**Mean nearest-neighbour distances: results for crystals that contain gold**

This table holds mean nearest-neighbour distances for 9 crystals that contain gold. The calculations used MACE-MPA-0 as implemented in MACE 0.3.16. Unlike the other columns, the mean atomic mass follows directly from the formula.

| crystal | structure | mean atomic mass (u) | mean nearest-neighbour distance (Å) |
|---|---|---|---|
| GdAuSn | half-Heusler | 158 | 2.94 |
| ScAuGe | P6_3mc | 105 | 2.69 |
| MnAu4O4 | I-42m | 101 | 1.98 |
| CsAgAuCl3 | Ama2 | 91 | 2.65 |
| Ca2AuN | Heusler | 73 | 2.96 |
| Al3Au | Cu3Au type | 69 | 2.84 |
| Al12AgAu3 | Im-3m | 64 | 2.85 |
| Al6AgAu | P4/mmm | 58 | 2.85 |
| Cr4InAuS8 | F-43m | 55 | 2.42 |

The mean nearest-neighbour distance and the mean atomic mass show no clear relation in this table. GdAuSn and Ca2AuN match closely in mean nearest-neighbour distance, at 2.94 Å and 2.96 Å. In mean atomic mass they differ clearly, at 158 u and 73 u. Across the table, the mean nearest-neighbour distance ranges from 1.98 Å for MnAu4O4 to 2.96 Å for Ca2AuN.